Results for crystals of four elements, shear modulus and mean nearest-neighbour distance

This table covers 14 crystals of four elements. For each, the shear modulus and mean nearest-neighbour distance were computed with PET-MAD-S 1.6. UPET was used.

| crystal | shear modulus (GPa) | mean nearest-neighbour distance (Å) |
|---|---|---|
| Cd6Te3SeS2 (Cm) | 12.9 | 2.645 |
| Zn2CdHgTe4 (Cm) | 16.2 | 2.699 |
| CsLaCdN2 (Cmc2_1) | 25.7 | 2.449 |
| AlGa5Sb5P (Cm) | 31.2 | 2.560 |
| AlGa5In2As8 (I-4m2) | 35.8 | 2.489 |
| Al3B2Sb3As2 (R3m) | 40.3 | 2.367 |
| LaYPt4Si4 (P4mm) | 40.9 | 2.590 |
| AlGa2As2P (Pm) | 42.7 | 2.406 |
| TaSi5Ge4C2 (Pm) | 57.7 | 2.124 |
| Ta2NbWS8 (P-1) | 67.8 | 2.414 |
| TiWSiC (R3m) | 96.2 | 2.236 |
| Y6ScGaN8 (P2/m) | 98.5 | 2.356 |
| TiNb5W2C4 (Pm) | 108.6 | 2.148 |
| Zr3Nb3C2N4 (P4mm) | 122.9 | 2.225 |

Crystals with a higher shear modulus mostly have a smaller mean nearest-neighbour distance. This is a tendency, not a strict rule. Against this tendency, the mean nearest-neighbour distance of LaYPt4Si4 (2.590 Å) is larger than that of CsLaCdN2 (2.449 Å), although LaYPt4Si4 has a higher shear modulus (40.9 GPa against 25.7 GPa). Of all entries, the shear modulus of Zr3Nb3C2N4 is highest (122.9 GPa). That of Cd6Te3SeS2 is lowest (12.9 GPa). If only the 4 crystals that contain carbon are taken, the mean shear modulus is 96.3 GPa. For the others, the mean is 41.2 GPa.